**Crystals that contain oxygen compared by maximum atomic spin moments**

We calculated the maximum atomic spin moments of 9 crystals that contain oxygen with LDA+U, using GPAW, and collected the results in the table below. We took structures that had already been relaxed with PBE. Unlike the other columns, the mean atomic mass is simply worked out from the formula.

```
crystal             mean atomic mass (u)  max. spin moment of an atom (μB)
TlCuC2O6 (R-3)                      38.8                              0.35
MgNiO2 (R-3m)                       28.7                              1.76
LaCoTeO2 (Pmm2)                     71.5                              2.36
MnO2 (P4_2nm)                       29.0                              2.91
CaTaFePbO6 (F-43m)                  58.0                              4.17
MgMnO2 (R-3m)                       27.8                              4.47
ZrMn2SnO6 (R3)                      41.6                              4.48
Mn3TeO6 (R-3)                       38.8                              4.50
MnH4BrClO2 (Cm)                     22.9                              4.50
```

The mean atomic mass does not follow the maximum atomic spin moment in any obvious way here. If we take only the 5 crystals that contain manganese, the mean maximum atomic spin moment is 4.17 μB. For the rest it is 2.16 μB.